Below are calculated elastic constant C12, maximum zone-centre phonon frequency without LO shift and volume per atom for 8 crystals of space group R3. The calculations used SevenNet-0 and ran in SevenNet 0.13.0.

```
crystal,C12 (GPa),"max. phonon at Γ, no LO shift (cm⁻¹)",volume per atom (Å³)
Co8Si3Ge5,124.7,376.27,11.85
MgZn5O6,111.2,520.16,12.38
CoSnBi2O6,100.1,594.35,13.90
Sc2AlInO6,148.5,628.64,11.40
Sc2AlGaO6,156.7,655.73,10.54
Li2NbPO6,172.8,759.89,9.99
KLiNb2O6,52.6,873.77,13.15
NaNbWO6,64.0,953.61,13.39
```

Li2NbPO6 has the highest elastic constant C12 in the table, at 172.8 GPa. KLiNb2O6 has the lowest, at 52.6 GPa. The volume per atom and the elastic constant C12 tend to move in opposite directions. Where the volume per atom is larger, the elastic constant C12 is usually lower. CoSnBi2O6 and KLiNb2O6 go against the trend. The volume per atom is 13.90 Å³ for CoSnBi2O6 and 13.15 Å³ for KLiNb2O6. But the elastic constant C12 is 100.1 GPa for CoSnBi2O6 and 52.6 GPa for KLiNb2O6, so it is higher for CoSnBi2O6.